Crystals with the cubic perovskite structure that contain oxygen: band gaps

The numbers below are calculated, not measured. They give band gaps for 9 crystals with the cubic perovskite structure that contain oxygen, from B3LYP runs in VASP. I didn't relax the structures with the method used here. They had been relaxed with PBE beforehand. The mean atomic mass is not a result of the runs. It comes from the formula.

| crystal | mean atomic mass (u) | band gap (eV) |
|---|---|---|
| SrTiO3 | 36.70 | 3.54 |
| CaSnO3 | 41.36 | 3.28 |
| GeSnO3 | 47.87 | 3.31 |
| SrSnO3 | 50.87 | 2.84 |
| KTaO3 | 53.61 | 3.79 |
| BaZrO3 | 55.31 | 5.01 |
| PbTiO3 | 60.61 | 3.12 |
| BaSnO3 | 60.81 | 2.35 |
| PbZrO3 | 69.28 | 3.95 |

For band gap, BaZrO3 is at the top with 5.01 eV. BaSnO3 is at the bottom with 2.35 eV. There is no clear trend between band gap and mean atomic mass in these crystals.

The mean band gap is 2.94 eV for the 4 crystals that contain tin. For all others it is 3.88 eV. In CaSnO3 3.28 eV, SrSnO3 2.84 eV, BaSnO3 2.35 eV, one element is replaced by the next one down its group. Each step lowers the band gap.